### Computed band gap and mean nearest-neighbour distance of crystals of space group C2/m that contain fluorine

Below are band gap and mean nearest-neighbour distance of 8 crystals of space group C2/m that contain fluorine. They come from PBEsol calculations run in VASP 6.6.1. No calculation was needed for the mean atomic mass. The formula gives it.

| crystal | band gap (eV) | mean atomic mass (u) | mean nearest-neighbour distance (Å) |
|---|---|---|---|
| Bi4N3F3 | 0.000 | 93 | 2.32 |
| InBiOF5 | 0.000 | 54 | 2.14 |
| As4N3F3 | 0.332 | 40 | 2.04 |
| Mg3HgF8 | 3.264 | 35 | 2.01 |
| Li2HF | 4.833 | 8 | 1.99 |
| InSbOF5 | 0.557 | 43 | 1.98 |
| InAsOF5 | 1.265 | 38 | 1.86 |
| InPOF5 | 2.793 | 32 | 1.76 |

Each step down the group in InPOF5 2.793 eV, InAsOF5 1.265 eV, InSbOF5 0.557 eV, InBiOF5 0.000 eV brings a drop in the band gap. Crystals with a larger band gap mostly have a lower mean atomic mass. The tendency does not hold for Mg3HgF8 and InPOF5. Mg3HgF8 has a larger band gap (3.264 eV vs. 2.793 eV). Its mean atomic mass is nonetheless higher (35 u vs. 32 u). Measured band gaps are usually larger than those from PBEsol.